# Films with (010) faces compared by minimum direct gap, surface energy and ionisation energy

Below you'll find minimum direct gap, surface energy and ionisation energy for 19 films with (010) faces. These are calculated values (PBEsol, run in GPAW).

| crystal | crystal structure | film | minimum direct gap (eV) | surface energy (J/m²) | ionisation energy (eV) |
|---|---|---|---|---|---|
| LiC(010) | Immm | 7.2 Å | 2.7 | 0.95 | 6.16 |
| In3Sb2P(010) | Imm2 | 6.7 Å | 0.7 | 0.51 | 4.81 |
| YSc2In2N5(010) | Immm | 4.7 Å | 1.0 | 1.01 | 4.01 |
| HfGeN2O(010) | Cc | 12.3 Å | 1.9 | 1.46 | 4.88 |
| SiGeO4(010) | Pmn2_1 | 17.3 Å | 3.0 | 0.95 | 8.30 |
| GeSnTeSe(010) | Cm | 8.4 Å | 0.6 | 0.28 | 4.53 |
| Al2Ga3Sb4As(010) | Cm | 8.6 Å | 0.9 | 0.58 | 4.78 |
| Ag2O3(010) | Fdd2 | 12.8 Å | 0.4 | 1.17 | 6.61 |
| SiGeN2O(010) | Cm | 4.5 Å | 0.8 | 2.11 | 6.15 |
| Al3As2P(010) | Cc | 17.9 Å | 1.3 | 0.90 | 5.44 |
| CaCl2(010) | Pnnm | 12.8 Å | 5.3 | 0.28 | 7.84 |
| AlB2N3(010) | Cc | 12.1 Å | 2.5 | 2.25 | 5.35 |
| TiSiN2O(010) | Cc | 11.6 Å | 1.9 | 1.59 | 5.23 |
| NaNO2(010) | Imm2 | 5.4 Å | 2.6 | 0.32 | 6.29 |
| Al2In3SbP4(010) | Cm | 8.2 Å | 1.2 | 0.66 | 5.29 |
| NaLiAl2Se4(010) | C222_1 | 9.6 Å | 1.2 | 0.93 | 4.60 |
| ZnBeTeS(010) | Cm | 7.7 Å | 2.4 | 0.35 | 5.73 |
| SnPb2TeSe2(010) | Imm2 | 6.2 Å | 0.8 | 0.16 | 4.20 |
| Mg2CdO3(010) | Immm | 4.4 Å | 1.8 | 0.77 | 5.10 |

AlB2N3(010) has the highest surface energy in the table (2.25 J/m²), and SnPb2TeSe2(010) has the lowest surface energy (0.16 J/m²). The surface energy and the ionisation energy don't appear to be related in any obvious way here. The mean surface energy is 1.46 J/m² among the 6 crystals that contain nitrogen and 0.65 J/m² among the remaining ones.